**Table of minimum direct gaps for crystals that contain chlorine**

For 9 crystals that contain chlorine I have put together the minimum direct gaps below. None of these numbers are measured. They come from r2SCAN calculations run in VASP. For the crystal structures, a relaxation with another method, PBE+D3(BJ), was done first. I should add that the mean atomic mass was not calculated in the runs. You get it from the formula alone.

| crystal | structure | minimum direct gap (eV) | mean atomic mass (u) |
|---|---|---|---|
| BiCl3 | C2/m | 3.6 | 78.8 |
| SnCl4 | P2/c | 2.7 | 52.1 |
| InAgCl4 | C2/m | 2.3 | 60.7 |
| BiSCl | Pnma | 2.2 | 92.2 |
| LiInPCl | R3m | 1.9 | 47.0 |
| AlAuBr2Cl2 | Cm | 1.8 | 75.8 |
| BiTeCl | P6_3mc | 1.5 | 124.0 |
| CuSbCl2F2 | Pmn2_1 | 1.2 | 49.0 |
| TiBr2Cl2 | Cmmm | 0.7 | 55.7 |

I could not find any clear connection between the minimum direct gap and the mean atomic mass in these crystals. The minimum direct gap is largest for BiCl3 (3.6 eV) and smallest for TiBr2Cl2 (0.7 eV).